Below are 12 crystals that contain yttrium. Their formation energy, band gap and effective electron mass come from calculations with PBEsol in VASP.

\begin{tabular}{lrrr}
\hline
crystal & formation energy (eV/atom) & band gap (eV) & electron mass (mₑ) \\
\hline
LaY2TaO7 (Cmcm) & -3.526 & 3.57 & 1.76 \\
Lu2YScO6 (P4/mmm) & -2.775 & 0.60 & 1.10 \\
La2YScO6 (P4/mmm) & -3.247 & 1.83 & 0.78 \\
LaY2AlO6 (P3m1) & -3.211 & 3.18 & 0.58 \\
LaYGa2O6 (P4/mmm) & -2.667 & 2.99 & 0.53 \\
LuYSc2O6 (P4/mmm) & -3.107 & 2.42 & 0.52 \\
LaYAu2O4 (P-6m2) & -2.236 & 2.56 & 0.50 \\
YSc2In3N6 (Imm2) & -0.891 & 0.49 & 0.26 \\
Y2Sc5InN8 (C222) & -1.702 & 0.39 & 0.23 \\
Y2Al2GaN5 (R3m) & -1.126 & 1.72 & 0.23 \\
KYSn2O6 (P4/mmm) & -2.146 & 1.48 & 0.22 \\
Y3In4N7 (C2/m) & -0.740 & 1.19 & 0.16 \\
\hline
\end{tabular}

Of all the crystals, LaY2TaO7 has the largest effective electron mass (1.76 mₑ). Y3In4N7 has the smallest effective electron mass (0.16 mₑ). Crystals with a higher formation energy mostly have a smaller effective electron mass. This is a trend, not a strict rule. YSc2In3N6 does not fit the trend when compared with KYSn2O6. It has the higher formation energy of the two (-0.891 eV/atom and -2.146 eV/atom). However, its effective electron mass is larger (0.26 mₑ and 0.22 mₑ). 8 crystals in the table contain oxygen. Their mean effective electron mass is 0.75 mₑ. The other crystals have a mean effective electron mass of 0.22 mₑ.